# Crystals of two elements: density and volume per atom

Listed below are 9 crystals of two elements together with their density and volume per atom, as calculated in the unnamed code at the PBE level. The column of mean atomic masses needs no calculation, since it comes straight from the formula.

| crystal | structure | density (g/cm³) | mean atomic mass (u) | volume per atom (Å³) |
|---|---|---|---|---|
| ZnCu | P6_3/mmc | 7.813 | 64.46 | 13.70 |
| InCo2 | I4/mmm | 7.413 | 77.56 | 17.37 |
| AlCo | NiAs type | 5.840 | 42.96 | 12.21 |
| ZnF2 | fluorite | 5.243 | 34.46 | 10.91 |
| Ga2As3 | P3m1 | 5.175 | 72.84 | 23.37 |
| TiC | CsCl type | 5.015 | 29.94 | 9.91 |
| Sc3Te2 | P4/mmm | 4.708 | 78.01 | 27.51 |
| Mg3Se4 | P-3m1 | 4.070 | 55.54 | 22.66 |
| Si3F2 | R-3m | 3.005 | 24.45 | 13.51 |

The volume per atom ranges from 9.91 Å³ for TiC up to 27.51 Å³ for Sc3Te2. There is a tendency, rather than a strict rule, for a higher mean atomic mass to accompany a larger volume per atom.

One case running against this is ZnF2, whose mean atomic mass (34.46 u) exceeds that of Si3F2 (24.45 u) while its volume per atom (10.91 Å³) is smaller than that of Si3F2 (13.51 Å³). With mean atomic masses of 77.56 u and 78.01 u, InCo2 and Sc3Te2 are close in this respect, yet the volume per atom is 17.37 Å³ for the one and 27.51 Å³ for the other.